## The minimum direct gap and ionisation energy of films that contain indium

The table covers 12 films that contain indium. Its columns give the minimum direct gap and ionisation energy, as calculated with PBE+D3 in VASP. All structures were first relaxed with PBE. The values were then calculated on these structures.

```
crystal,crystal structure,film,minimum direct gap (eV),ionisation energy (eV)
Al5Ga5In5Sb6As9(010),–,"10 Å, Sb at the surface",0.45,4.35
InCuSe2(110),I-42d,8.3 Å,0.61,5.02
InSb(110),zinc blende,9.4 Å,0.70,4.58
AlGaIn3As3N2(010),Cm,7.8 Å,0.73,5.00
GaInSbAs(11-20),P3m1,8.7 Å,0.90,4.85
Al5Ga5In5As9P6(010),–,"10 Å, P at the surface",0.96,5.10
InAlN2(11-20),P3m1,10.0 Å,0.98,5.28
Al3InSb2P2(010),Cm,10.6 Å,1.01,5.14
AlGaInAs3(100),Imm2,8.3 Å,1.04,4.98
CuInS2(110),I-42d,3.9 Å,1.38,5.42
Al2InAs2P(100),Imm2,8.2 Å,1.57,5.30
LiInSe2(010),Pna2_1,12.8 Å,1.79,6.03
```

Of the crystals in the table, LiInSe2(010) has the highest ionisation energy, at 6.03 eV. Al5Ga5In5Sb6As9(010) has the lowest, at 4.35 eV. The ionisation energy and the minimum direct gap tend to rise together. A higher ionisation energy usually goes with a larger minimum direct gap.

Compare InCuSe2(110) and GaInSbAs(11-20). The ionisation energy is 5.02 eV for InCuSe2(110) and 4.85 eV for GaInSbAs(11-20). The minimum direct gap is 0.61 eV for InCuSe2(110) and 0.90 eV for GaInSbAs(11-20). So InCuSe2(110) has the higher ionisation energy but the smaller minimum direct gap. The 4 crystals that contain antimony have a mean ionisation energy of 4.73 eV. The others have a mean of 5.27 eV. A similar ionisation energy does not mean a similar minimum direct gap. InAlN2(11-20) and Al2InAs2P(100) have an ionisation energy of 5.28 eV and 5.30 eV, but a minimum direct gap of 0.98 eV and 1.57 eV.